**Results for crystals that contain palladium: density and mean nearest-neighbour distance**

We calculated the density and mean nearest-neighbour distance of 10 crystals that contain palladium with EAM, using LAMMPS, and collect the results here. Only the mean atomic mass is not a calculated result. It is obtained from the chemical formula.

```
crystal,density (g/cm³),mean nearest-neighbour distance (Å),mean atomic mass (u)
Fe3Co3NiPd2 (P31m),9.3,2.528,68.43
Fe3Pd (R-3m),9.0,2.570,68.49
FeCo2Pd (C2/m),9.6,2.505,70.03
FePd4 (R-3m),11.3,2.673,96.30
CoNiPdPt (Cmmm),13.5,2.550,104.78
Ni3Au2Pd2Pt (Fmm2),14.5,2.669,122.24
Pd2Pt (Cmcm),15.4,2.732,135.97
Au3Pd5 (I4/mmm),15.0,2.800,140.38
Pd2Pt3 (C2/m),17.9,2.744,159.62
Au6PdPt (P4/mmm),18.8,2.844,185.41
```

The mean nearest-neighbour distance spans from 2.505 Å for FeCo2Pd to 2.844 Å for Au6PdPt. The mean atomic mass and the mean nearest-neighbour distance tend to move in the same direction here, so crystals with a higher mean atomic mass generally have a larger mean nearest-neighbour distance. One exception is FeCo2Pd, with a mean atomic mass of 70.03 u and a mean nearest-neighbour distance of 2.505 Å, compared with Fe3Co3NiPd2, with a mean atomic mass of 68.43 u and a mean nearest-neighbour distance of 2.528 Å. Its mean atomic mass is higher, but its mean nearest-neighbour distance is smaller.